Outward shift of the neighbours, maximum shift of a host atom and defect formation energy of selected point defects in crystals that contain tantalum

All values below are calculated results, not measurements: outward shift of the neighbours, maximum shift of a host atom and defect formation energy of 15 point defects in crystals that contain tantalum, obtained with PET-OMat-S using UPET.

| crystal | crystal structure | defect | mean outward shift of neighbours (Å) | max. shift of a host atom (Å) | defect formation energy (eV) |
|---|---|---|---|---|---|
| TaFe2 | cubic Laves | Fe vacancy, cell of 23 atoms | -0.08 | 0.08 | 2.04 |
| Ti2TaNbAl12 | Pmmm | Al vacancy (site 6 of 6), cell of 31 atoms | -0.04 | 0.09 | 2.23 |
| HfTa2C3 | P-3m1 | Ta-on-Hf antisite, cell of 48 atoms | -0.03 | 0.03 | 0.90 |
| TaNbCN | R3m | N vacancy, cell of 27 atoms | -0.02 | 0.06 | 1.36 |
| Ta3W4 | R3 | W-on-Ta antisite, cell of 35 atoms | -0.01 | 0.03 | -0.27 |
| TaNb2Ru9 | P4/mmm | Ta-on-Nb antisite, cell of 24 atoms | 0.00 | 0.00 | -0.29 |
| Ta2CN | Cmc2_1 | C-on-N antisite, cell of 32 atoms | 0.00 | 0.01 | 2.23 |
| Ta2W2Si7Ge | Imm2 | Si vacancy (site 4 of 7), cell of 23 atoms | 0.00 | 0.08 | 2.58 |
| TaWMoP3 | P3m1 | P vacancy (next to 3 Mo and 3 Ta), cell of 23 atoms | 0.01 | 0.09 | 3.43 |
| Ta5NbN6 | Pm | Nb-on-Ta antisite (site 4 of 5), cell of 24 atoms | 0.02 | 0.02 | 0.27 |
| Ta2NbN3 | P-6 | Nb-on-Ta antisite (3-fold site), cell of 36 atoms | 0.03 | 0.03 | 0.14 |
| TaVC2 | R-3m | V vacancy, cell of 27 atoms | 0.04 | 0.08 | 3.78 |
| Ta4MnS8 | P6_3/mmc | Ta vacancy (site 2 of 2), cell of 25 atoms | 0.06 | 0.18 | 4.87 |
| Zr2Ta5C7 | C2/m | C vacancy (site 3 of 4), cell of 27 atoms | 0.08 | 0.12 | 0.53 |
| TaNbVN3 | P3m1 | V vacancy, cell of 23 atoms | 0.10 | 0.10 | 3.61 |

In most cases, the crystal with the higher defect formation energy also has the larger maximum shift of a host atom. The Si vacancy in Ta2W2Si7Ge goes against this: its defect formation energy is higher than that of the C vacancy in Zr2Ta5C7 (2.58 eV against 0.53 eV), yet its maximum shift of a host atom is smaller (0.08 Å against 0.12 Å). A further exception is the C-on-N antisite in Ta2CN against the Ta-on-Hf antisite in HfTa2C3. The C-on-N antisite in Ta2CN has 2.23 eV for defect formation energy and the Ta-on-Hf antisite in HfTa2C3 has 0.90 eV, so the C-on-N antisite in Ta2CN has the higher defect formation energy, while the maximum shift of a host atom of the C-on-N antisite in Ta2CN (0.01 Å) is smaller than that of the Ta-on-Hf antisite in HfTa2C3 (0.03 Å). Of all entries, the Ta vacancy in Ta4MnS8 has the highest defect formation energy, at 4.87 eV. The Ta-on-Nb antisite in TaNb2Ru9 has the lowest, at -0.29 eV. Defect energies are for neutral defects, with atoms exchanged with the pure elements.